We calculate the band gap, transverse speed of sound and mean nearest-neighbour distance of 6 crystals that contain cadmium. We use PBEsol and run the calculations in the unnamed plane-wave code. The table below shows the results. The column of mean atomic mass needs no calculation. The formula determines it.

| crystal | structure | band gap (eV) | transverse speed of sound (km/s) | mean atomic mass (u) | mean nearest-neighbour distance (Å) |
|---|---|---|---|---|---|
| CaCd2 | P6_3/mmc | 0.0 | 2.203 | 88.3 | 3.06 |
| CdAu2SiTe4 | I-42m | 0.0 | 1.504 | 130.6 | 2.63 |
| CdAsP | I2_12_12_1 | 0.5 | 2.139 | 72.8 | 2.42 |
| MgCdO2 | P-4m2 | 1.0 | 2.383 | 42.2 | 2.04 |
| MnCdC2O6 | R-3 | 1.7 | 2.977 | 28.7 | 1.48 |
| YCd2BiBr2O4 | Pm | 2.8 | 1.589 | 74.7 | 2.27 |

At the top of the transverse speed of sound scale stands MnCdC2O6, with 2.977 km/s. At the bottom stands CdAu2SiTe4, with 1.504 km/s. Crystals with a higher transverse speed of sound mostly have a lower mean atomic mass. An exception is CaCd2 against CdAsP. Its transverse speed of sound is higher (2.203 km/s against 2.139 km/s), yet its mean atomic mass is higher (88.3 u against 72.8 u).

With PBEsol, band gaps usually come out smaller than measured values.